**Computed volume per atom and density for a set of crystals of space group P6_3/mmc**

For 10 crystals of space group P6_3/mmc, the volume per atom and density were calculated with PET-MAD-S 1.6 in UPET, and the table gathers the results. The mean atomic mass column is read off the formula, not computed in the runs.

| crystal | volume per atom (Å³) | density (g/cm³) | mean atomic mass (u) |
|---|---|---|---|
| CaSe | 32.0 | 3.09 | 60 |
| PtSb | 24.6 | 10.68 | 158 |
| ZnSe | 22.6 | 5.31 | 72 |
| NaNbSe2 | 20.5 | 5.56 | 68 |
| ZnS | 19.3 | 4.19 | 49 |
| Ta2GaC | 14.1 | 13.03 | 111 |
| Ti2AlN | 13.2 | 4.32 | 34 |
| V2GaC | 11.8 | 6.48 | 46 |
| Li3N | 8.4 | 1.72 | 9 |
| C | 5.6 | 3.54 | 12 |

Sorting the table by volume per atom reveals a broad trend: crystals with a larger volume per atom mostly have a higher mean atomic mass too. The rule does not hold for every pair. CaSe has a larger volume per atom than Ta2GaC (32.0 Å³ against 14.1 Å³), yet a lower mean atomic mass (60 u against 111 u). Among the 3 crystals that contain selenium, the mean volume per atom is 25.0 Å³, compared with 13.9 Å³ among the others. At the top stands CaSe, whose volume per atom of 32.0 Å³ is the largest in the table. At the other end lies C, at 5.6 Å³.